For 11 crystals of space group P-3m1 that contain oxygen we calculated maximum atomic spin moment and volume per atom with PBE, using VASP 6.6.1, and collected the results in the table.

| crystal | max. spin moment of an atom (μB) | volume per atom (Å³) |
|---|---|---|
| Gd2SO2 | 6.77 | 17.342 |
| Pr2O3 | 1.88 | 15.295 |
| HfCdCu2O4 | 0.09 | 14.461 |
| CdCu2GeO4 | 0.20 | 13.804 |
| HfZnCu2O4 | 0.08 | 13.049 |
| YScMn2O6 | 3.65 | 12.069 |
| La3Ti2AlO9 | 0.33 | 11.963 |
| LaTiAl2O6 | 0.89 | 11.858 |
| Na2FeCoO4 | 3.94 | 10.319 |
| MgNiO2 | 1.35 | 9.367 |
| NaLiNi4O6 | 1.17 | 9.335 |

For the volume per atom, the two ends of the table are NaLiNi4O6 at 9.335 Å³ and Gd2SO2 at 17.342 Å³. The volumes per atom do not follow the maximum atomic spin moments in any recognisable pattern.